# Crystals of three elements: shear modulus, minimum optical phonon frequency, volume per atom and formation energy

This table gives calculated shear modulus, minimum optical phonon frequency, volume per atom and formation energy for 13 crystals of three elements. The calculations used PET-OMat-S and were run in UPET 0.3.1.

\begin{tabular}{lrrrr}
\hline
crystal & shear modulus (GPa) & min. optical phonon at Γ (cm⁻¹) & volume per atom (Å³) & formation energy (eV/atom) \\
\hline
Ge3P2N2 (P2\_1/m) & 44.10 & -85.8 & 17.3 & 0.1912 \\
LiHgAs (half-Heusler) & 20.98 & 106.2 & 21.8 & -0.3071 \\
TaVB2 (R-3m) & 145.05 & 225.2 & 11.0 & -0.5136 \\
AlGa2P3 (P3m1) & 48.86 & 73.3 & 20.9 & -0.4914 \\
Cd5Te2S3 (I-4m2) & 15.48 & 29.7 & 29.9 & -0.5458 \\
InCu2Ag (P-3m1) & 19.09 & 60.1 & 16.6 & 0.2039 \\
BaHfTe3 (Pnma) & 21.11 & 15.9 & 34.8 & -1.1508 \\
ZrCr3N4 (Cmmm) & 133.28 & 120.3 & 9.8 & -0.7679 \\
Ti2CrB2 (P4/mbm) & 164.99 & 179.9 & 10.7 & -0.6602 \\
NbMoN2 (P-3m1) & 192.39 & 160.7 & 10.6 & -0.7056 \\
GaInS3 (Cm) & 12.66 & 54.2 & 25.3 & -0.5973 \\
Si5GeC4 (Cm) & 115.98 & 160.5 & 12.5 & 0.1683 \\
Ni3RuN (C2/m) & 60.51 & 75.9 & 10.8 & 0.1511 \\
\hline
\end{tabular}

Crystals with a larger volume per atom tend to have a lower shear modulus. The tendency does not hold for AlGa2P3 and InCu2Ag. With 20.9 Å³, AlGa2P3 has a larger volume per atom than InCu2Ag (16.6 Å³), while its shear modulus, 48.86 GPa, is higher than that of InCu2Ag (19.09 GPa).

Here is a further case. GaInS3 has a volume per atom of 25.3 Å³ and a shear modulus of 12.66 GPa. BaHfTe3 has a larger volume per atom of 34.8 Å³, yet its shear modulus is higher, at 21.11 GPa. Of all entries, NbMoN2 has the highest shear modulus (192.39 GPa) and GaInS3 the lowest shear modulus (12.66 GPa). If a frequency below is negative, it is imaginary. In that case the structure is not stable in the form shown.